Calculated band gaps of crystals of space group R-3m

Here we consider 6 crystals of space group R-3m and report their band gaps, which were calculated at the HSEsol level with VASP. The crystal structures entering these calculations had been relaxed with rVV10 in a prior step. The mean atomic mass simply reflects the formula of each crystal and is not a calculated result.

| crystal | band gap (eV) | mean atomic mass (u) |
|---|---|---|
| MgCl2 | 6.626 | 31.74 |
| MnBr2 | 4.372 | 71.58 |
| GeBi2Te4 | 0.850 | 143.00 |
| PbAs2Te2Se2 | 0.489 | 110.03 |
| SnSb2Te4 | 0.311 | 124.66 |
| C | 0.000 | 12.01 |

There is no evident connection here between the band gap and the mean atomic mass. The largest band gap in the table belongs to MgCl2 (6.626 eV), and the smallest to C (0.000 eV). For the 3 entries that contain tellurium, the mean band gap comes to 0.550 eV. The other entries average 3.666 eV.